Below you will find 8 films with (100) faces, together with their electron affinity, band gap and ionisation energy. These numbers were calculated using GPAW and PBEsol.

| crystal | crystal structure | film | electron affinity (eV) | band gap (eV) | ionisation energy (eV) |
|---|---|---|---|---|---|
| Ge(100) | P4_32_12 | 8.9 Å, H-capped | 4.0 | 0.97 | 4.9 |
| In3As2N(100) | Imm2 | 8.1 Å | 4.3 | 0.76 | 5.1 |
| K2MgCl4(100) | I4/mmm | 12.3 Å | 1.8 | 4.42 | 6.2 |
| Si5S2O8(100) | – | 10 Å, S at the surface | 3.8 | 0.59 | 4.4 |
| GaIn4Sb5(100) | Imm2 | 9.1 Å | 3.9 | 0.67 | 4.6 |
| GeO2(100) | P4_12_12 | 7.5 Å | 4.9 | 2.69 | 7.5 |
| AlGaInSb3(100) | Imm2 | 11.1 Å | 4.2 | 0.45 | 4.6 |
| Zn3TeSeS(100) | Imm2 | 8.1 Å | 3.7 | 1.56 | 5.3 |

The largest band gap in this table is that of K2MgCl4(100), 4.42 eV, while the smallest is that of AlGaInSb3(100), 0.45 eV. There is a tendency here: the larger the band gap, the higher the ionisation energy. It does not hold for every pair. Compared with In3As2N(100), Ge(100) has the larger band gap (0.97 eV against 0.76 eV), yet its ionisation energy of 4.9 eV is lower than the 5.1 eV of In3As2N(100). Averaged over the 3 crystals that contain indium, the band gap is 0.63 eV, compared with 2.05 eV for the remaining crystals.